Here are 6 elemental crystals. The columns show effective electron mass and Young's modulus. These are calculated values. The method is PBEsol, and the program is GPAW.

```
crystal        electron mass (mₑ)  Young's modulus (GPa)
S (P3_121)                   1.35                     19
Se (P3_121)                  0.08                     50
Ge (P4_32_12)                0.07                    112
Si (diamond)                 0.26                    151
C (diamond)                  0.39                   1139
C (P6_3/mmc)                 0.37                   1148
```

There is no clear trend between the Young's modulus and the effective electron mass. High and low values are mixed. The top value of the effective electron mass belongs to S: 1.35 mₑ. The bottom value belongs to Ge: 0.07 mₑ.